# Crystals of three elements: maximum zone-centre phonon frequency without LO shift, elastic constant C33 and elastic constant C12

Here we have calculated the maximum zone-centre phonon frequency without LO shift, elastic constant C33 and elastic constant C12 for 15 crystals of three elements, using PBEsol as the method and the unnamed code as the program, and collected the results in a table.

| crystal | structure | max. phonon at Γ, no LO shift (cm⁻¹) | C33 (GPa) | C12 (GPa) |
|---|---|---|---|---|
| K4PCl | R-3m | 221 | 13 | 9 |
| Ca6InAg | P-6m2 | 211 | 48 | 27 |
| GeSnS2 | R-3m | 231 | 103 | 28 |
| GaAgSn | R3m | 163 | 117 | 61 |
| LaIn2N3 | P-3m1 | 522 | 263 | 111 |
| TiCoAg2 | P4mm | 277 | 143 | 111 |
| ScIn5N6 | P3m1 | 626 | 203 | 112 |
| In2Ni3Pd | P-6m2 | 286 | 233 | 126 |
| AlGa5N6 | R3 | 686 | 382 | 130 |
| MgTiO3 | R-3 | 702 | 267 | 143 |
| Fe2PdPt5 | I4/mmm | 236 | 325 | 147 |
| HfWC | P3m1 | 654 | 470 | 161 |
| Zr2W3N5 | P-6m2 | 611 | 641 | 192 |
| TaNbGe | I4/mmm | 254 | 375 | 202 |
| ZrVN2 | P4/mmm | 585 | 552 | 224 |

The elastic constant C33 and the elastic constant C12 generally go up together here: where the elastic constant C33 is higher, the elastic constant C12 is usually higher too. Not every pair follows the trend, however. AlGa5N6 has a higher elastic constant C33 than Fe2PdPt5, with 382 GPa compared with 325 GPa, but its elastic constant C12 of 130 GPa is lower than the 147 GPa of Fe2PdPt5. Another case worth looking at is HfWC, whose elastic constant C33 of 470 GPa is higher than the 375 GPa of TaNbGe, while its elastic constant C12 of 161 GPa is nevertheless lower than the 202 GPa we find for TaNbGe.